This table holds the gap between filled and empty levels and maximum atomic spin moment that I calculated for 12 point defects in crystals that contain sodium. The calculations were done with mBJ in VASP 6.6.1. Before these calculations, I had relaxed the crystal structures with PBEsol.

```
crystal    crystal structure                                                                defect  gap between filled and empty levels (eV)  max. spin moment of an atom (μB)
KNaI2                   R-3m                                           K vacancy, cell of 27 atoms                                     0.000                               0.1
Na3SbSe4               I-43m                                            As-doped, cell of 32 atoms                                     0.000                               0.4
Na6BiP                 P-6m2                            Na vacancy (3-fold site), cell of 23 atoms                                     0.000                               0.2
Na3ClO                 Pm-3m                                                                 25% P                                     0.000                               0.5
NaNbO3                   R3c                                                               16.7% N                                     0.000                               0.8
Na3SbO3                I-43m                                     Li interstitial, cell of 29 atoms                                     0.697                               0.0
NaScO2                  R-3m  Cd-doped, +4.5% biaxial strain in the (0001) plane, cell of 28 atoms                                     0.909                               0.4
Na3AsSe3               P2_13                                             I-doped, cell of 28 atoms                                     1.300                               0.4
NaLiNb2O6                 R3                                                               16.7% N                                     1.578                               0.6
NaI                rock salt                                           I vacancy, cell of 31 atoms                                     2.346                               0.0
NaF                rock salt                                            Zn-doped, cell of 32 atoms                                     3.477                               0.5
NaLiTa2O6                 R3                            Ta vacancy (site 1 of 2), cell of 39 atoms                                     3.637                               0.3
```

Comparing the gap between filled and empty levels with the maximum atomic spin moment, I find no consistent pattern.